### Crystals that contain copper: Fermi velocity, mean nearest-neighbour distance and density of states near the Fermi level

This table gives calculated Fermi velocity, mean nearest-neighbour distance and density of states near the Fermi level for 14 crystals that contain copper. The method is PBEsol, and the calculations were done in Quantum ESPRESSO. The mean atomic mass is given for reference. It is derived from the formula, not computed.

| crystal | mean atomic mass (u) | mean Fermi velocity (×10⁵ m/s) | mean nearest-neighbour distance (Å) | DOS within 0.2 eV of the Fermi level (states/eV per atom) |
|---|---|---|---|---|
| CuRuBC (Amm2) | 47 | 3.5 | 1.88 | 0.444 |
| NaCuO2 (P4/mmm) | 30 | 2.6 | 2.00 | 0.840 |
| CaCuO2 (P4/mmm) | 34 | 6.7 | 2.05 | 0.174 |
| Cu2AsBr (R3m) | 70 | 5.1 | 2.32 | 0.344 |
| AlCoNiCu (F-43m) | 52 | 2.2 | 2.44 | 1.217 |
| Al2NiCu (Imm2) | 44 | 6.7 | 2.48 | 0.379 |
| Cu2Pt (I4/mmm) | 107 | 7.8 | 2.51 | 0.371 |
| FeCoCuPd (Pmmm) | 71 | 3.0 | 2.52 | 0.812 |
| Cu2Ir (I4/mmm) | 106 | 3.7 | 2.54 | 0.905 |
| CuSi (CsCl type) | 46 | 11.9 | 2.57 | 0.395 |
| CuRu3 (Cu3Au type) | 92 | 3.2 | 2.64 | 1.467 |
| CuSn2 (CdI2 type) | 100 | 10.9 | 2.66 | 0.432 |
| TaCuW2 (P4mm) | 153 | 3.9 | 2.68 | 0.433 |
| NbCu (R-3m) | 78 | 5.3 | 2.72 | 0.856 |

Where the Fermi velocity is higher, the density of states near the Fermi level is mostly lower. Not every crystal fits. CuSn2 has the higher Fermi velocity (10.9 ×10⁵ m/s, against 5.1 ×10⁵ m/s for Cu2AsBr) but the higher density of states near the Fermi level (0.432 states/eV per atom, against 0.344 states/eV per atom). CuSi and CaCuO2 also go against the tendency. CuSi has the higher Fermi velocity (11.9 ×10⁵ m/s against 6.7 ×10⁵ m/s), yet its density of states near the Fermi level is higher than that of CaCuO2: 0.395 states/eV per atom against 0.174 states/eV per atom. Among these crystals, CuRu3 has the highest density of states near the Fermi level (1.467 states/eV per atom) and CaCuO2 the lowest density of states near the Fermi level (0.174 states/eV per atom). Such calculations leave open whether every one of these crystals can be made. Some of them exist only on paper.